# Change in volume per atom, distance to the site's neighbours and substitution energy of point defects in crystals that contain selenium

Here 10 point defects in crystals that contain selenium are set side by side by their change in volume per atom, distance to the site's neighbours and substitution energy. Every value was computed with PET-OMAD-S+D3(BJ) using UPET.

\begin{tabular}{lrrrrr}
\hline
crystal & crystal structure & defect & change in volume (\%) & mean distance to neighbours (Å) & substitution energy (eV) \\
\hline
Sb2Te2Se & C2/m & Cl-doped, cell of 30 atoms & -0.099 & 3.11 & -0.6 \\
BiSbTe2Se & R3m & Ge-doped, cell of 35 atoms & -0.999 & 2.88 & 0.0 \\
Zn6Se5S & Cm & As-doped, cell of 24 atoms & 0.032 & 2.35 & 1.9 \\
Cd4Hg2SeS5 & Cm & Te-doped, cell of 36 atoms & 1.744 & 2.74 & 0.8 \\
W4Se5S3 & P3m1 & N-doped, cell of 36 atoms & -0.975 & 2.02 & 1.6 \\
Mo2SeS3 & P3m1 & P-doped, cell of 24 atoms & -0.249 & 2.43 & 1.5 \\
W4SeS7 & P3m1 & P-doped, cell of 48 atoms & -0.390 & 2.44 & 0.7 \\
MoSeS & P-6m2 & As-doped, cell of 24 atoms & 0.503 & 2.54 & 1.6 \\
Sb4Te3Se3 & P-1 & P-doped, cell of 30 atoms & -1.539 & 2.83 & 0.9 \\
WMoTe2Se2 & P3m1 & Br-doped, cell of 24 atoms & 0.372 & 2.56 & 0.7 \\
\hline
\end{tabular}

Of all the crystals listed, Cl-doped Sb2Te2Se has the largest distance to the site's neighbours, namely 3.11 Å, and N-doped W4Se5S3 the smallest, namely 2.02 Å. Broadly speaking, a higher substitution energy goes hand in hand with a smaller distance to the site's neighbours in this table. P-doped Sb4Te3Se3 and P-doped W4SeS7 go against the tendency: P-doped Sb4Te3Se3 has the higher substitution energy of the two (0.9 eV against 0.7 eV), while its distance to the site's neighbours is larger (2.83 Å against 2.44 Å). Among the 3 entries that contain antimony, the mean distance to the site's neighbours is 2.94 Å, while for the others it is 2.44 Å. Here the defects carry no charge, and their energies are calculated for exchange of atoms with the pure elements.